Band gaps of crystals that contain oxygen

We take 12 crystals that contain oxygen and compare their band gaps, calculated with optB86b-vdW using VASP. Structure relaxation was done first, with PBEsol, and the values here build on those structures. The formula alone gives the mean atomic mass. It does not depend on the calculations.

| crystal | structure | mean atomic mass (u) | band gap (eV) |
|---|---|---|---|
| NbO2 | rutile | 41.63 | 0.000 |
| ScZn2Al3O8 | R-3m | 27.48 | 3.687 |
| Ba3Au2O6 | I4/mmm | 81.99 | 0.000 |
| ZnAl4CuO8 | F-43m | 26.06 | 0.000 |
| KNaTaNbO6 | R3m | 43.19 | 2.210 |
| Li2SiO3 | Cmc2_1 | 14.99 | 5.338 |
| Nb2O5 | P2/m | 37.97 | 1.524 |
| Al2CuO4 | spinel | 25.93 | 0.000 |
| Ba2TiOF6 | Cc | 45.25 | 3.899 |
| ZrHfO4 | Cmmm | 55.62 | 3.749 |
| ZrHf2Pb3O9 | Amm2 | 80.92 | 2.695 |
| K2TaNbO6 | R3m | 44.80 | 2.132 |

There is no clear pattern between mean atomic mass and band gap across these crystals.